## Computed volume per atom and band gap for a set of crystals of space group C2

The table below lists the volume per atom and band gap of 20 crystals of space group C2, as calculated with PBEsol in GPAW.

```
crystal        volume per atom (Å³)  band gap (eV)
Te8O                         28.863            0.3
Si2Ge3SnN8                   11.356            1.9
Cd4GeSn3As8                  27.140            0.0
Zn4SiGe3As8                  22.286            0.0
In2CoAuSn6                   22.939            0.0
Al2GaIn2As5                  24.827            0.7
Si6GeSn4C                    22.415            0.0
Ta3Si2Ge4                    15.348            0.0
TiSi3O8                      16.965            4.5
Mo3Si4Ge2                    13.787            0.0
KInP2S7                      24.686            2.1
Ti2GeO6                      16.686            3.7
LiAg3Sn2H4                   14.117            0.0
TaNbP2                       15.515            0.0
GeC3O8                        8.846            3.9
CO2                           9.164            7.6
HfTaSi2Ge2                   15.778            0.0
Ga3InCd2S8                   23.232            1.0
ZrSi3O8                      17.841            5.2
Zn4Ge2SnPbAs8                24.020            0.0
```

The volumes per atom range from 8.846 Å³ for GeC3O8 to 28.863 Å³ for Te8O. The volumes per atom and band gaps in the table show no consistent connection. For the subset of 4 crystals that contain arsenic, the average volume per atom amounts to 24.568 Å³, whereas the other crystals average 17.346 Å³.